For 8 crystals of space group R-3m, the density of states near the Fermi level and density were calculated with PBEsol, using VASP 6.6.1. The results are given in the following table. The column for the mean atomic mass was determined by the formula of each compound, not by the calculations.

```
crystal	DOS within 0.2 eV of the Fermi level (states/eV per atom)	density (g/cm³)	mean atomic mass (u)
Ag5I2N	0.19	7.81	100.89
TaNbSi2	0.63	8.26	82.51
Co3Ag2	0.87	10.01	78.51
In2CO	0.19	7.95	64.41
CoIrSi4	0.34	7.26	60.58
CoPdSi4	0.18	5.49	46.28
NbSnO4	0.31	7.10	45.94
FeCoSi4	0.58	4.99	37.85
```

The density ranged from 4.99 g/cm³ for FeCoSi4 to 10.01 g/cm³ for Co3Ag2. A tendency was apparent for the density to be higher in crystals whose mean atomic mass was higher. This did not hold for Ag5I2N and Co3Ag2. The mean atomic mass of Ag5I2N, 100.89 u, exceeded that of Co3Ag2, 78.51 u, but the density of Ag5I2N was lower, at 7.81 g/cm³ against 10.01 g/cm³. Although its atoms were heavier, Ag5I2N was the less dense of the two because they took up more room, with a volume per atom of 21.46 Å³ against 13.03 Å³ for Co3Ag2. The 4 crystals that contain silicon had a mean density of 6.50 g/cm³, against 8.22 g/cm³ for the others.